The table below lists the electron affinity and band gap I have calculated so far for 7 sheets that contain rhenium, using PBE+D3(BJ) in GPAW 26.7.0.

| crystal | form | electron affinity (eV) | band gap (eV) |
|---|---|---|---|
| NbReWS6 | single layer | 4.335 | 1.405 |
| Re3Se4Cl | 2 layers | 5.190 | 1.089 |
| Re3S4Cl | 2 layers | 5.308 | 1.373 |
| Li2ReCl6 | single layer | 5.291 | 1.238 |
| Re3Te2Se2Br | single layer | 5.032 | 0.731 |
| TaReS4 | single layer | 4.361 | 1.344 |
| NbReMo2S8 | single layer | 4.449 | 1.164 |

Of the crystals in the table, NbReWS6 has the largest band gap (1.405 eV) and Re3Te2Se2Br the smallest band gap (0.731 eV). In this table, the electron affinity and the band gap show no clear connection. Among the crystals that contain sulfur, 4 in all, the band gap averages 1.321 eV, against 1.019 eV for the others.